For 12 crystals with the rock-salt structure, the lattice parameter a and density given here come from LDA calculations run in ABINIT. Values of mean atomic mass come from the chemical formula rather than from the calculations.

```
crystal	a (Å)	mean atomic mass (u)	density (g/cm³)
LaP	5.95	84.94	5.369
LaS	5.77	85.48	5.902
MnSe	5.18	66.95	6.415
SnSe	5.88	98.84	6.454
SmS	5.62	91.21	6.835
TbS	5.58	95.50	7.284
PbS	5.84	119.63	7.975
CdO	4.64	64.20	8.550
PbTe	6.38	167.40	8.561
PbSe	6.03	143.09	8.649
TbSe	5.67	118.95	8.667
SmO	4.89	83.18	9.448
```

Where the lattice parameter a is larger, the mean atomic mass is mostly higher too. Compare LaP with TbSe: the lattice parameter a is 5.95 Å against 5.67 Å, while the mean atomic mass is 84.94 u against 118.95 u, so the mean atomic mass of LaP is lower despite its larger lattice parameter a. Another counterexample comes from LaS, whose lattice parameter a (5.77 Å) is larger than that of TbS (5.58 Å). Its mean atomic mass, however, is lower, at 85.48 u versus 95.50 u for TbS.